The table below lists the density and volume per atom of 12 crystals that contain aluminium, all calculated with LAK in VASP.

```
crystal       structure  density (g/cm³)  volume per atom (Å³)
Al4Sb3As           Cmmm              5.3                21.366
Al2BP3            I-4m2              2.5                17.642
Ti3AlNi4          Im-3m              6.2                13.564
Al2In2Sb3As        Amm2              4.7                32.029
La2YAlO6         P4/mmm              5.9                13.730
BaHfAl2O6        P4/mmm              7.3                10.602
Al3Pb        Cu3Au type              5.6                21.341
AlP           rock salt              3.0                15.982
Al3SbPN            P3m1              3.5                19.772
Al4Ni3Ag           Cmmm              6.1                13.276
TaAlB4             Pmmm              7.8                 8.858
AlGa5Sb6           P3m1              5.0                30.754
```

The volume per atom is largest for Al2In2Sb3As and smallest for TaAlB4, with values of 32.029 Å³ and 8.858 Å³ respectively. In general, the density falls as the volume per atom rises, though not in every case. A case that does not fit is the comparison of Al4Sb3As (volume per atom 21.366 Å³, density 5.3 g/cm³) with AlP (volume per atom 15.982 Å³, density 3.0 g/cm³), where the larger volume per atom is accompanied by a higher density. The atoms of Al4Sb3As are on average heavier than those of AlP (68.5 u against 29.0 u). This outweighs the larger volume per atom of Al4Sb3As and makes it the denser crystal, since density is the mean atomic mass divided by the volume per atom. The 4 crystals that contain antimony have a mean volume per atom of 25.980 Å³, compared with 14.374 Å³ for the others.